For 8 crystals that contain nickel, the volume per atom, density and formation energy were calculated with PBE using SIESTA, and the results are gathered in the following table. Unlike the other columns, the mean atomic mass is not calculated but simply follows from the formula of each crystal.

```
crystal,volume per atom (Å³),mean atomic mass (u),density (g/cm³),formation energy (eV/atom)
FeNiPtIr (P2/m),13.6,125.46,15.364,-0.0661
Ni5Te8 (C2/m),22.3,101.10,7.515,-0.0865
Ni3Sn2Sb2 (C2/m),19.0,93.86,8.210,-0.0934
ZnNiAuPd (P4_222),14.3,106.87,12.430,-0.2001
CoNiSi2 (Pmn2_1),12.0,43.45,5.992,-0.5207
Ni2PdPtSi4 (Pm),13.8,66.40,7.977,-0.5271
NiPtSi2 (Pmn2_1),13.9,77.49,9.241,-0.5492
La2ZnNiSe6 (R-3),23.6,87.57,6.149,-1.0875
```

There is a general tendency for the mean atomic mass to increase along with the formation energy: a higher formation energy usually goes together with a higher mean atomic mass. An exception can be seen in CoNiSi2 compared with La2ZnNiSe6, since CoNiSi2 has a higher formation energy (-0.5207 eV/atom as opposed to -1.0875 eV/atom) but a lower mean atomic mass (43.45 u as opposed to 87.57 u). Of all the crystals listed, FeNiPtIr shows the highest formation energy (-0.0661 eV/atom), while the lowest formation energy belongs to La2ZnNiSe6 (-1.0875 eV/atom).